## Density, formation energy and volume per atom of crystals of three elements

All values in the table are calculated results: the density, formation energy and volume per atom of 16 crystals of three elements, obtained with r2SCAN in the unnamed code.

| crystal | density (g/cm³) | formation energy (eV/atom) | volume per atom (Å³) |
|---|---|---|---|
| TiSi3C4 (Cm) | 3.6 | 0.41 | 10.338 |
| TaAl6Cu (P4/mmm) | 5.5 | −0.12 | 15.221 |
| PdRh7Mo (Imm2) | 12.2 | −0.12 | 13.997 |
| In3Sb2P (Pmm2) | 5.4 | −0.25 | 31.828 |
| Ni4SiGe (P-6m2) | 8.4 | −0.34 | 11.082 |
| ZrTaSi2 (R-3m) | 7.5 | −0.42 | 18.192 |
| AlIn3Se4 (Pm-3m) | 5.9 | −0.48 | 24.159 |
| AlInAs2 (P-4m2) | 4.7 | −0.50 | 25.490 |
| ThTiB4 (Cmmm) | 7.8 | −0.73 | 11.428 |
| TaAlIr2 (P4/mmm) | 16.8 | −0.90 | 14.612 |
| La2Y2O (P4/mmm) | 6.0 | −1.17 | 26.139 |
| SrCuO2 (P4/mmm) | 5.8 | −1.93 | 13.151 |
| Ca2Co2O5 (P4/mmm) | 4.6 | −2.00 | 11.238 |
| LaBiO4 (C2/c) | 7.7 | −2.16 | 14.861 |
| HfWO4 (P-42_1m) | 9.9 | −2.75 | 11.892 |
| Zr3GeO8 (C222) | 4.9 | −3.16 | 13.321 |

We looked for a link between the volume per atom and the formation energy, but in this table there is no clear one.